# Data set of point defects in crystals that contain arsenic with maximum gap near the Fermi level and outward shift of the neighbours

With r2SCAN in VASP, the maximum gap near the Fermi level and outward shift of the neighbours were calculated for 19 point defects in crystals that contain arsenic. The table collects the results.

```
crystal      crystal structure                                                      defect  max. gap near the Fermi level (eV)  mean outward shift of neighbours (Å)
Al5As3P2                   R3m            As-on-P antisite (site 1 of 2), cell of 40 atoms                               1.668                                  0.05
Al3In2As4P                Imm2                 In vacancy (next to 4 As), cell of 29 atoms                               1.381                                 −0.23
Al4SbAs2P                   Pm                          As-on-P antisite, cell of 32 atoms                               1.292                                  0.06
Al2AsP                     R3m                                 P vacancy, cell of 27 atoms                               1.153                                 −0.15
Al3As2P                  I-4m2          As-on-Al antisite (next to 4 As), cell of 30 atoms                               1.066                                  0.14
Al7GaSb4As4                 Cm           As-on-Sb antisite (site 2 of 4), cell of 32 atoms                               0.969                                 −0.13
AlAs                  wurtzite                         Al-on-As antisite, cell of 36 atoms                               0.968                                  0.10
Al4Sb2AsP                   Pm                          As-on-P antisite, cell of 32 atoms                               0.875                                  0.06
AlGaInAs3                 Imm2                                Al vacancy, cell of 29 atoms                               0.822                                 −0.18
In4AsP3                  I-42m                   P vacancy (site 2 of 2), cell of 31 atoms                               0.616                                 −0.20
AlGa2AsP2                 P3m1                                As vacancy, cell of 23 atoms                               0.606                                 −0.15
AlGa3AsP3                 P3m1  Al-on-P antisite (next to 1 Al and 3 Ga), cell of 32 atoms                               0.576                                  0.12
AlBAs2              I2_12_12_1                  Al vacancy (site 2 of 2), cell of 31 atoms                               0.485                                 −0.12
Al5SbAs2P2                Imm2          Sb-on-Al antisite (next to 4 As), cell of 30 atoms                               0.458                                  0.29
AlGa2In2As5                 Cm        As vacancy (next to 3 Ga and 1 In), cell of 29 atoms                               0.425                                 −0.19
GaAlAs2                    R3m                 As vacancy (next to 4 Ga), cell of 31 atoms                               0.287                                 −0.12
Al8As5P3                    Pm           Al-on-As antisite (site 3 of 5), cell of 32 atoms                               0.245                                  0.10
GaB2As3                   Imm2                  As vacancy (3-fold site), cell of 29 atoms                               0.205                                  0.03
Si3As4                   P-43m                         Si-on-As antisite, cell of 56 atoms                               0.204                                 −0.04
```

As far as this table goes, maximum gap near the Fermi level does not follow outward shift of the neighbours in any clear way. The largest maximum gap near the Fermi level in the table belongs to the As-on-P antisite in Al5As3P2, at 1.668 eV, and the smallest to the Si-on-As antisite in Si3As4, at 0.204 eV.